Density, band gap, formation energy and mean nearest-neighbour distance for a set of crystals that contain sulfur

Below are 9 crystals that contain sulfur. Their density, band gap, formation energy and mean nearest-neighbour distance were calculated using MS1 as implemented in VASP.

```
crystal,density (g/cm³),band gap (eV),formation energy (eV/atom),mean nearest-neighbour distance (Å)
SrAg2S2 (P-3m1),5.41,1.23,-0.9101,2.721
ZnCd3S4 (I-42m),4.56,1.72,-0.6742,2.434
BeCd3S4 (I-42m),4.42,2.18,-0.7471,2.293
LaNbS4 (C2/c),4.19,0.82,-1.4429,2.460
Zr2HfGeS8 (C222),3.90,0.95,-1.1249,2.455
MgZn3S4 (P3m1),3.52,2.84,-0.9807,2.358
MgS (rock salt),2.65,3.51,-1.5552,2.603
MgS (wurtzite),2.05,4.43,-1.5792,2.454
MgS (zinc blende),2.05,4.41,-1.5712,2.456
```

The band gap generally runs against the density: where one is higher, the other is usually smaller. One exception is SrAg2S2, whose density of 5.41 g/cm³ is higher than the 4.19 g/cm³ of LaNbS4, whilst its band gap, 1.23 eV, is larger than 0.82 eV. A second case of this kind involves ZnCd3S4 and Zr2HfGeS8: with a density of 4.56 g/cm³ against 3.90 g/cm³, ZnCd3S4 has the higher density of the two, but a band gap of 1.72 eV, which is larger than the 0.95 eV found for Zr2HfGeS8.